## Maximum atomic spin moment, degree of spin polarisation near the Fermi level and Fermi velocity for a set of crystals of three elements

The values below are calculated, not measured. They give the maximum atomic spin moment, degree of spin polarisation near the Fermi level and Fermi velocity of 11 crystals of three elements, from LAK runs in VASP 6.6.1. The atomic positions and cells had been relaxed with r2SCAN before these runs.

```
crystal     structure  max. spin moment of an atom (μB)  degree of spin polarisation (%)  mean Fermi velocity (×10⁵ m/s)
AlCoNi   half-Heusler                              2.02                            69.16                             2.6
FeNiPt2          P3m1                              3.16                            63.68                             3.5
AlCoCu   half-Heusler                              1.88                            58.76                             3.8
CoNiPt2          P3m1                              2.11                            58.50                             4.0
MnPdO2           R-3m                              3.76                            55.46                             3.3
AlCoAg   half-Heusler                              2.15                            53.17                             4.6
NiPt2Rh          P3m1                              1.23                            50.53                             4.5
ZrVN2          P4/mmm                              1.95                            43.98                             4.6
CoRuMo2          P3m1                              1.80                            14.43                             4.1
TiAlCu2        P4/mmm                              0.72                             8.10                             6.0
CoPtMo2          P3m1                              1.91                             0.14                             4.0
```

TiAlCu2 has the highest Fermi velocity in the table, 6.0 ×10⁵ m/s. AlCoNi has the lowest, 2.6 ×10⁵ m/s. As a rule, the degree of spin polarisation near the Fermi level is lower where the Fermi velocity is higher. The rule does not always hold.

CoPtMo2 and AlCoAg are a counterexample. With 4.6 ×10⁵ m/s against 4.0 ×10⁵ m/s, AlCoAg has the higher Fermi velocity. But its degree of spin polarisation near the Fermi level is higher: 53.17 %, against 0.14 % for CoPtMo2. Compare AlCoCu with MnPdO2 as well. Their Fermi velocities are 3.8 ×10⁵ m/s and 3.3 ×10⁵ m/s, so the Fermi velocity of AlCoCu is higher. Their degrees of spin polarisation near the Fermi level are 58.76 % and 55.46 %. The degree of spin polarisation near the Fermi level of AlCoCu is thus higher, which again goes against the trend.